In the following table you will find 12 crystals that contain tin together with their maximum zone-centre phonon frequency without LO shift and formation energy. All of these numbers were calculated with MACE-MPA-0 in MACE.

```json
[
  {"crystal": "ScSn2BiO6", "structure": "P4/mmm", "max. phonon at Γ, no LO shift (cm⁻¹)": 662, "formation energy (eV/atom)": -1.61},
  {"crystal": "SrHfSnPbO6", "structure": "Pmmm", "max. phonon at Γ, no LO shift (cm⁻¹)": 763, "formation energy (eV/atom)": -2.52},
  {"crystal": "SnAs2Te2S2", "structure": "I-4m2", "max. phonon at Γ, no LO shift (cm⁻¹)": 255, "formation energy (eV/atom)": 0.07},
  {"crystal": "SiGeSn2", "structure": "Pm", "max. phonon at Γ, no LO shift (cm⁻¹)": 355, "formation energy (eV/atom)": 0.10},
  {"crystal": "Hf2Si3Sn2C3", "structure": "R3m", "max. phonon at Γ, no LO shift (cm⁻¹)": 765, "formation energy (eV/atom)": 0.23},
  {"crystal": "SiSn2PbO8", "structure": "I-4m2", "max. phonon at Γ, no LO shift (cm⁻¹)": 867, "formation energy (eV/atom)": -1.63},
  {"crystal": "SiSnSe4", "structure": "P2", "max. phonon at Γ, no LO shift (cm⁻¹)": 359, "formation energy (eV/atom)": -0.30},
  {"crystal": "Ti12In2SiSn", "structure": "P-6m2", "max. phonon at Γ, no LO shift (cm⁻¹)": 238, "formation energy (eV/atom)": -0.24},
  {"crystal": "SiSn3C2", "structure": "P3m1", "max. phonon at Γ, no LO shift (cm⁻¹)": 865, "formation energy (eV/atom)": 0.42},
  {"crystal": "SnAs", "structure": "rock salt", "max. phonon at Γ, no LO shift (cm⁻¹)": 90, "formation energy (eV/atom)": -0.07},
  {"crystal": "KSn2BiO6", "structure": "Pmm2", "max. phonon at Γ, no LO shift (cm⁻¹)": 701, "formation energy (eV/atom)": -1.66},
  {"crystal": "Sc3Mn3Sn2", "structure": "P-6m2", "max. phonon at Γ, no LO shift (cm⁻¹)": 197, "formation energy (eV/atom)": -0.11}
]
```

If I sort the crystals by formation energy, the maximum zone-centre phonon frequencies without LO shift show no clear pattern along the list. Averaged over the 4 crystals that contain oxygen, the formation energy is -1.85 eV/atom, compared with 0.01 eV/atom for the remaining crystals. The highest formation energy in the table belongs to SiSn3C2, at 0.42 eV/atom, and the lowest to SrHfSnPbO6, at -2.52 eV/atom.